## Table of density and mean nearest-neighbour distance for crystals of four elements

For 17 crystals of four elements, the table gives the density and mean nearest-neighbour distance as calculated with WC in SIESTA. Unlike the other values, the mean atomic mass follows directly from the formula.

| crystal | structure | density (g/cm³) | mean atomic mass (u) | mean nearest-neighbour distance (Å) |
|---|---|---|---|---|
| LiGeBO4 | I-4 | 3.61 | 22 | 1.5975 |
| LiAlGeO4 | I-4 | 3.28 | 24 | 1.8164 |
| Li4Zn4PN3 | P-43m | 4.54 | 30 | 2.1867 |
| Zr2TiGeO8 | Pmmm | 5.23 | 36 | 1.9719 |
| Ba2TiSnO6 | Fm-3m | 6.63 | 54 | 2.1655 |
| HfTiMoSi6 | P2 | 6.31 | 55 | 2.5551 |
| Sr2LaTaO6 | Pmm2 | 5.79 | 59 | 2.0956 |
| Zr5HfC3N3 | Cm | 8.02 | 59 | 2.2928 |
| KAgWCl6 | F-43m | 4.28 | 60 | 2.5632 |
| HfTi3Si2Ge2 | Pmm2 | 6.87 | 65 | 2.6279 |
| NbW2MoC4 | Pmm2 | 11.83 | 76 | 2.1855 |
| LaTaPb2O6 | P4/mmm | 8.64 | 83 | 2.2414 |
| LiAgSnSb2 | P-4m2 | 5.74 | 95 | 2.8081 |
| LiInSnSb2 | P-4m2 | 4.90 | 97 | 2.9750 |
| Cs2CuBiBr6 | P4/mmm | 4.94 | 102 | 2.8952 |
| In6Sb4AsP | P3m1 | 5.46 | 107 | 2.7208 |
| AlGa3Bi3P | Cm | 6.38 | 112 | 2.5693 |

The table places LiInSnSb2 at one end of the mean nearest-neighbour distance range, with 2.9750 Å, and LiGeBO4 at the other, with 1.5975 Å. Most crystals that have a larger mean nearest-neighbour distance also show a higher mean atomic mass. The tendency does not hold for HfTiMoSi6 and NbW2MoC4. With 2.5551 Å against 2.1855 Å, HfTiMoSi6 has the larger mean nearest-neighbour distance, yet its mean atomic mass (55 u) is lower than that of NbW2MoC4 (76 u). Li4Zn4PN3 and NbW2MoC4 have nearly the same mean nearest-neighbour distance (2.1867 Å and 2.1855 Å), but clearly different mean atomic masses (30 u and 76 u).